### Crystals of space group Imm2: densities of states near the Fermi level

FLEUR calculations with LDA supplied the densities of states near the Fermi level of the 9 crystals of space group Imm2 tabulated below. All structures were first relaxed with r2SCAN. The mean atomic mass is not a calculated result. It follows from the chemical formula.

| crystal | DOS within 0.2 eV of the Fermi level (states/eV per atom) | mean atomic mass (u) |
|---|---|---|
| Ti2Mo2CN | 0.82 | 52.3 |
| TiVMoN3 | 0.63 | 39.5 |
| TiMo3N2 | 0.39 | 60.6 |
| NbMoN2 | 0.37 | 54.2 |
| TiW3N2 | 0.36 | 104.6 |
| Ti2Ta2NbC5 | 0.33 | 61.1 |
| ZrNb2CN2 | 0.33 | 52.8 |
| ZrHf2CN2 | 0.27 | 81.4 |
| Ta3NbN4 | 0.05 | 86.5 |

Ti2Mo2CN shows the highest density of states near the Fermi level in the table (0.82 states/eV per atom), while Ta3NbN4 shows the lowest (0.05 states/eV per atom). The density of states near the Fermi level and the mean atomic mass mostly move in opposite directions in this table. Against the trend, TiMo3N2 combines a higher density of states near the Fermi level than ZrNb2CN2 (0.39 states/eV per atom versus 0.33 states/eV per atom) with a higher mean atomic mass (60.6 u versus 52.8 u). Likewise, TiW3N2 has a higher density of states near the Fermi level than ZrHf2CN2 (0.36 states/eV per atom compared with 0.27 states/eV per atom), while its mean atomic mass is higher, at 104.6 u against 81.4 u. Among the 4 crystals that contain molybdenum, the density of states near the Fermi level averages 0.55 states/eV per atom. The remaining crystals average 0.27 states/eV per atom.